We compute the electronic permittivity and mean nearest-neighbour distance of 18 crystals that contain hafnium with PBE, using VASP, and collect the results in the table below.

```
crystal	structure	electronic relative permittivity	mean nearest-neighbour distance (Å)
HfTiO4	I4_1md	6.12	1.983
ZrHfPb2O6	P4mm	6.00	2.153
HfTiGe2O6	Pmm2	5.84	1.962
ZrHfTiGeO8	Pmmm	5.60	1.984
Hf2TiGeO8	Pmmm	5.46	1.982
BaSrHfTiO6	Pmmm	5.39	2.182
ZrHfO4	P2_1/m	5.26	2.069
Sr2HfTiO6	I4/m	5.20	2.123
Sr2HfTiO6	P4mm	4.87	2.102
HfSnO4	P2_1/m	4.86	2.052
CaHfO3	cubic perovskite	4.42	2.220
Ba2HfO4	I4/mmm	4.36	2.271
CaHfAl2O6	R32	4.33	1.948
ZrHf3O8	C222	4.17	2.068
HfSi3O8	C2/m	3.97	1.823
HfGeO4	P6_3mc	2.30	1.782
HfSi3O8	P3	2.25	1.651
CsRbHfF6	P3m1	2.17	2.250
```

Of all entries, HfTiO4 shows the highest electronic permittivity, at 6.12, while CsRbHfF6 shows the lowest electronic permittivity, at 2.17. In this set, the mean nearest-neighbour distance does not follow the electronic permittivity in any evident way. The 7 crystals that contain titanium have a mean electronic permittivity of 5.50, and the remaining ones a mean electronic permittivity of 4.01.